### Calculated band gaps of crystals of space group P3m1 that contain nitrogen

The following table gives calculated values for 9 crystals of space group P3m1 that contain nitrogen: the band gaps, obtained with r2SCAN in GPAW. Before these calculations, the structures had been relaxed with PBE. Of the listed quantities, the mean atomic mass is the one that does not depend on the calculations, since the formula determines it.

| crystal | band gap (eV) | mean atomic mass (u) |
|---|---|---|
| Ga3AlN4 | 2.73 | 36.52 |
| ZnGeN2 | 0.00 | 41.51 |
| YScBN3 | 0.53 | 31.12 |
| YScGaN3 | 1.25 | 40.93 |
| AlGaInN3 | 1.11 | 42.26 |
| Al2PN | 0.00 | 24.74 |
| Al3AsPN | 0.00 | 33.47 |
| AlIn2As2N | 0.00 | 70.08 |
| AlGaIn2N4 | 0.69 | 47.80 |

Compare ZnGeN2 and AlGaInN3. With a mean atomic mass of 41.51 u and 42.26 u, they are almost alike in this respect, yet the band gap is 0.00 eV for ZnGeN2 and 1.11 eV for AlGaInN3. The band gap does not rise or fall with the mean atomic mass in any consistent manner here. Averaged over the 4 crystals that contain gallium, the band gap comes to 1.45 eV, compared with 0.11 eV for the rest.